## Table of formation energy and volume per atom for crystals that contain tungsten

We consider 10 crystals that contain tungsten. Their formation energy and volume per atom were computed in VASP at the PBE level and are listed below.

```
crystal              formation energy (eV/atom)  volume per atom (Å³)
AlWN2 (P-3m1)                            -0.599                   9.4
Hf2VWO8 (C2/m)                           -2.774                  12.0
VW2Si6 (C2/m)                            -0.373                  13.4
TiW3Si8 (Immm)                           -0.368                  13.8
WO3 (R-3c)                               -2.140                  14.0
HfWC (Pnma)                              -0.416                  14.1
Ni5W6Mo4 (P4_2/mnm)                       0.040                  14.2
HfVW2Si4 (Pmm2)                          -0.177                  15.3
TaW2Mo (P2/m)                            -0.079                  16.4
Ta3W (Cmmm)                              -0.021                  17.7
```

The formation energy and the volume per atom tend to rise together. Where the formation energy is higher, the volume per atom is mostly larger too. Not every pair follows this. VW2Si6 has a formation energy of -0.373 eV/atom, and WO3 one of -2.140 eV/atom. The volume per atom of VW2Si6 is smaller, however, at 13.4 Å³ compared with 14.0 Å³.